All formation energy and volume per atom values for the 17 crystals that contain scandium below were calculated in VASP at the PBE+U level.

```
crystal	structure	formation energy (eV/atom)	volume per atom (Å³)
KSc2CrF10	Pmma	-3.77	14.06
KScV2F10	Pmma	-3.50	13.70
KScNiF6	Imma	-3.37	16.75
ScCoF5	Cmcm	-3.37	14.58
ScV2F11	I4/mcm	-3.27	12.81
Sc3Fe2O7	Cm	-2.94	11.89
BaScMnO4	Pnma	-2.88	17.71
Sc2V3InO9	P6_3cm	-2.81	12.02
RbScV2O7	P2/c	-2.72	13.92
NaScMnO4	Imma	-2.62	12.20
ScMn2O5	Cmcm	-2.52	12.03
ScVBi2O6	C2/c	-2.42	13.52
Sc2Mn2Fe2O9	P2_1/c	-2.36	12.06
ScNiO3	Pnma	-2.24	11.42
ScNi2SbO6	R3	-2.19	11.18
ScMn3Bi4O12	C2	-2.05	13.19
ScNi2BiO6	C2	-1.84	11.41
```

There is a general tendency for the formation energy to be lower in crystals whose volume per atom is larger. The tendency does not hold for every pair. ScVBi2O6 has the larger volume per atom (13.52 Å³ against 11.89 Å³ for Sc3Fe2O7), yet its formation energy of -2.42 eV/atom is higher than that of Sc3Fe2O7, at -2.94 eV/atom.

Another case of this kind is found in BaScMnO4 and KScV2F10. At 17.71 Å³, the volume per atom of BaScMnO4 is larger than the 13.70 Å³ of KScV2F10, but the formation energy of BaScMnO4, -2.88 eV/atom, is higher than the -3.50 eV/atom of KScV2F10. Although the volume per atom of KScV2F10 (13.70 Å³) is almost equal to that of ScVBi2O6 (13.52 Å³), their formation energies differ markedly, at -3.50 eV/atom and -2.42 eV/atom.